**Density, bulk modulus and mean nearest-neighbour distance of crystals of two elements**

For 11 crystals of two elements, the table gives density, bulk modulus and mean nearest-neighbour distance as calculated with WC in SIESTA.

| crystal | structure | density (g/cm³) | bulk modulus (GPa) | mean nearest-neighbour distance (Å) |
|---|---|---|---|---|
| Mg2Ge | antifluorite | 3.084 | 55.18 | 2.768 |
| Si3Ge | P-4m2 | 3.096 | 84.75 | 2.382 |
| AlSb | Pa-3 | 4.593 | 54.54 | 2.662 |
| VH2 | fluorite | 4.833 | 194.58 | 1.808 |
| FeSi | CsCl type | 6.758 | 251.33 | 2.375 |
| YAg | CsCl type | 7.162 | 81.81 | 3.095 |
| VMn | CsCl type | 7.634 | 271.65 | 2.464 |
| VZn3 | Cu3Au type | 7.776 | 142.14 | 2.652 |
| PtSn2 | fluorite | 10.449 | 104.28 | 2.816 |
| NbW | Cmmm | 13.857 | 256.18 | 2.781 |
| PdPt | P4/mmm | 16.878 | 252.64 | 2.754 |

As a rule, where the bulk modulus is higher, the density is higher too. One exception is FeSi. Its bulk modulus is higher than that of PtSn2, 251.33 GPa against 104.28 GPa, but its density is lower, 6.758 g/cm³ against 10.449 g/cm³. PdPt has the highest density, 16.878 g/cm³, and Mg2Ge the lowest, 3.084 g/cm³. For FeSi, bulk modulus 251.33 GPa and density 6.758 g/cm³, for NbW, 256.18 GPa and 13.857 g/cm³: close in bulk modulus, clearly apart in density.